## Distance to the site's neighbours and change in volume per atom in point defects in crystals that contain aluminium

For 12 point defects in crystals that contain aluminium, the table gives the distance to the site's neighbours and change in volume per atom as calculated with PBEsol in Quantum ESPRESSO.

| crystal | crystal structure | defect | mean distance to neighbours (Å) | change in volume (%) |
|---|---|---|---|---|
| Sc3Al2GaN6 | Cm | Hg-doped, cell of 24 atoms | 2.238 | 1.95 |
| Al3Pt2 | P-3m1 | In-doped, cell of 30 atoms | 2.873 | 1.34 |
| Al2Ga3Sb5 | R3m | Hg-doped, cell of 30 atoms | 2.745 | 0.84 |
| AlInS3 | P6_3/mmc | 12.5% Sn | 2.719 | 0.45 |
| GaAlN2 | R-3m | 25% C | 2.138 | 3.59 |
| AlGa3P2N2 | Pm | S-doped, cell of 32 atoms | 2.362 | 0.11 |
| AlCu2Ag2 | R3m | 25% Si | 2.711 | -0.57 |
| Al2Au | antifluorite | Pd-doped, cell of 24 atoms | 2.543 | -0.67 |
| AlGaIn2As4 | R3m | 25% Ge | 2.486 | -1.58 |
| AlGa2Bi3 | P3m1 | Mg-doped, cell of 24 atoms | 2.803 | 0.61 |
| Sc2AlN3 | Immm | Ge-doped, −1.5% biaxial strain in the (001) plane, cell of 30 atoms | 2.093 | 0.18 |
| AlBiO3 | R3c | 25% Sn | 2.055 | 6.18 |

The distance to the site's neighbours is largest for In-doped Al3Pt2 and smallest for AlBiO3 with 25% Sn: 2.873 Å against 2.055 Å. Across the table, the change in volume per atom and the distance to the site's neighbours vary without a clear pattern between them. The 4 crystals that contain nitrogen have a mean distance to the site's neighbours of 2.208 Å, while the others average 2.617 Å.